Bulk modulus, mean nearest-neighbour distance, minimum optical phonon frequency and Debye temperature of crystals that contain molybdenum

This table holds bulk modulus, mean nearest-neighbour distance, minimum optical phonon frequency and Debye temperature for 7 crystals that contain molybdenum. The values come from PBEsol calculations run in VASP.

```
crystal      structure  bulk modulus (GPa)  mean nearest-neighbour distance (Å)  min. optical phonon at Γ (cm⁻¹)  elastic Debye temperature (K)
TaIrWMo          F-43m                 296                               2.7288                            87.49                            306
ZrMo2      cubic Laves                 203                               2.8175                           170.39                            335
TaW2Mo           F-43m                 287                               2.7496                           172.23                            365
TiMo3             P2/m                 236                               2.6662                           185.88                            422
HfMoC2          P4/mmm                 302                               2.2179                           165.03                            622
NbW2MoSi8         Cmmm                 216                               2.6117                           111.62                            631
Ti2MoCN2        I4/mmm                 314                               2.1101                           162.88                            822
```

No crystal here exceeds the mean nearest-neighbour distance of ZrMo2, which is 2.8175 Å, and none falls below that of Ti2MoCN2, which is 2.1101 Å. In most pairs, the crystal with the larger mean nearest-neighbour distance has the lower Debye temperature. Compare ZrMo2 with TaIrWMo. With 2.8175 Å, ZrMo2 has a larger mean nearest-neighbour distance than TaIrWMo (2.7288 Å), and still its Debye temperature of 335 K is higher than that of TaIrWMo, which is 306 K.